# Films with (100) faces compared by mean nearest-neighbour distance and work function

Below are the mean nearest-neighbour distance and work function of 10 films with (100) faces. Each value comes from an r2SCAN calculation carried out in the unnamed plane-wave code.

```
crystal            crystal structure                     film  mean nearest-neighbour distance (Å)  work function (eV)
TiIrO4(100)                        –   10 Å, O at the surface                               1.9104               6.002
Ni4Mo(100)                      I4/m                   11.3 Å                               2.4456               4.763
Ni2SiGe(100)                       –   9 Å, Ge at the surface                               2.3276               4.704
CoCuGe2(100)                  Pmn2_1                    7.0 Å                               2.3172               4.623
Al5Cu3Ru2(100)                  C2/m                   18.2 Å                               2.4898               4.571
Zr3Co2PtB3C3(100)                  –  10 Å, Pt at the surface                               1.8205               4.551
ZnGaCuIr(100)                      –  10 Å, Cu at the surface                               2.5392               4.533
AlCoAg(100)                     I4mm                    8.7 Å                               2.4602               4.032
TiSi(100)                          –  11 Å, Ti at the surface                               2.6263               3.835
LaInO(100)                    P4/nmm                    6.1 Å                               2.5412               2.814
```

Of the crystals in the table, TiIrO4(100) has the largest work function, at 6.002 eV, while LaInO(100) has the smallest, at 2.814 eV. Crystals with a larger mean nearest-neighbour distance tend to have a smaller work function. Not every pair fits, however. Compared with Zr3Co2PtB3C3(100), Ni4Mo(100) has the larger mean nearest-neighbour distance, 2.4456 Å against 1.8205 Å, and still its work function of 4.763 eV is larger than the 4.551 eV of Zr3Co2PtB3C3(100).